We calculated the effective hole mass and band gap of 11 crystals of space group P-1 with PBEsol, using GPAW, and collect the results in the table below. The column for the mean atomic mass contains values derived from the chemical formulae, not from the calculations. Band gaps from PBEsol are generally smaller than measured gaps, and the values here should be read accordingly.

| crystal | hole mass (mₑ) | band gap (eV) | mean atomic mass (u) |
|---|---|---|---|
| ZrHf3O8 | 2.67 | 3.8 | 63 |
| VCdBiO6 | 1.46 | 0.9 | 52 |
| Na3Y3Se2S4 | 0.52 | 2.0 | 52 |
| Zr2HfSnO8 | 1.83 | 2.6 | 51 |
| Y2TaNbO8 | 1.77 | 3.5 | 48 |
| Li4Sc2BiSbS8 | 0.48 | 1.1 | 44 |
| Zn3CdSe4O12 | 2.56 | 3.4 | 41 |
| TiSiSn2O8 | 1.66 | 1.9 | 37 |
| SiGe2SnO8 | 1.34 | 1.8 | 35 |
| SrFe2P4O14 | 1.56 | 0.5 | 26 |
| Ca2MgAs2H4O10 | 3.20 | 4.0 | 22 |

A larger band gap is, for most of the crystals, accompanied by a larger effective hole mass. For Na3Y3Se2S4 and SrFe2P4O14 the trend is reversed: Na3Y3Se2S4 has the larger band gap of the two (2.0 eV against 0.5 eV), while its effective hole mass is smaller (0.52 mₑ against 1.56 mₑ). Values of the band gap span the interval between 0.5 eV, found for SrFe2P4O14, and 4.0 eV, found for Ca2MgAs2H4O10.